Below you will find 14 crystals of space group R3m, each with its maximum zone-centre phonon frequency without LO shift and elastic constant C44 as calculated in UPET with PET-OMat-S+D3(BJ).

| crystal | max. phonon at Γ, no LO shift (cm⁻¹) | C44 (GPa) |
|---|---|---|
| Ga4TeSe2S | 306.0 | 10.6 |
| Y2Ni2SiTe | 285.9 | 68.8 |
| YAgTeSe | 168.9 | 15.4 |
| GaInTeSe | 248.6 | 11.9 |
| NaAgCl2 | 231.8 | 0.8 |
| CdSnS2 | 299.9 | 0.2 |
| Zn2BeS3 | 594.4 | 33.3 |
| Al4As3P | 441.1 | 35.8 |
| Zn2NCl | 580.6 | 1.7 |
| Ti2GaNi2P | 329.4 | 80.7 |
| GaInSe3 | 281.4 | 9.8 |
| LuAgTeSe | 152.2 | 11.4 |
| Mg5TeSe2S2 | 379.6 | 13.2 |
| BiAsTe2Se | 207.3 | 24.6 |

Knowing the elastic constant C44 of a crystal here tells you little about its maximum zone-centre phonon frequency without LO shift. The maximum zone-centre phonon frequency without LO shift ranges from 152.2 cm⁻¹ for LuAgTeSe up to 594.4 cm⁻¹ for Zn2BeS3. Averaged over the 3 crystals that contain silver, the maximum zone-centre phonon frequency without LO shift is 184.3 cm⁻¹. For the remaining crystals the mean is 359.5 cm⁻¹.